## Crystals of space group Pm: calculated density, formation energy and mean nearest-neighbour distance

The density, formation energy and mean nearest-neighbour distance of 14 crystals of space group Pm are listed in the table below. All values were calculated at the PBE level with VASP.

```
crystal	density (g/cm³)	formation energy (eV/atom)	mean nearest-neighbour distance (Å)
Cd3HgSeS3	5.43	-0.4973	2.585
Ni7PdSi8	6.12	-0.4929	2.305
Si3Ge2C	3.81	0.3017	2.135
Hf4Ti2C3N3	10.72	-1.3812	2.211
WSiGe	10.82	-0.1010	2.636
InCuAg5Sn	9.40	-0.0009	2.915
Zn4TeSeS2	4.76	-0.6555	2.417
Sn2CN4	5.52	0.7464	1.778
Ni4Si3Ge	6.45	-0.4457	2.304
Mg8Te3Se2S3	3.09	-1.1357	2.569
Ti2V2NiSi3	5.06	-0.5175	2.427
Zn2PbAs	7.78	0.1127	2.785
In2SiGeO7	5.21	-1.8519	1.770
Si3GeSn4	4.62	0.1484	2.568
```

The formation energy ranges from -1.8519 eV/atom for In2SiGeO7 to 0.7464 eV/atom for Sn2CN4. When the mean nearest-neighbour distance is compared with the formation energy, no clear pattern emerges.